For 10 crystals that contain silicon, we calculated the density and volume per atom with PBE, using the unnamed plane-wave code, and collect the results here. Mean atomic masses come from the chemical formulas, not from the calculations.

```
crystal	structure	density (g/cm³)	mean atomic mass (u)	volume per atom (Å³)
Ti2SiSe2	P6/mmm	3.4	56	27.72
PtIrSi4	P6/mmm	5.5	83	25.20
Sc4Si	Pm-3m	2.8	42	24.49
GaSi2S2	P-3m1	3.0	38	20.86
Ta2Si2Ge	P-6m2	9.2	98	17.70
W3Si	I4mm	13.6	145	17.65
Si6Ge	C2/m	3.5	34	16.45
Si3B2	P6/mmm	2.8	21	12.43
Be2Si	Fm-3m	2.1	15	12.29
Si2C	Cmcm	3.4	23	11.12
```

Looking across the table, density and mean atomic mass mostly move together, a higher density usually meaning a higher mean atomic mass. Compare Si2C and Sc4Si: Si2C has the higher density, 3.4 g/cm³ against 2.8 g/cm³, yet its mean atomic mass of 23 u is lower than the 42 u found for Sc4Si. Although the atoms of Sc4Si are heavier than those of Si2C, Sc4Si is less dense, because each atom occupies more volume: 24.49 Å³ against 11.12 Å³.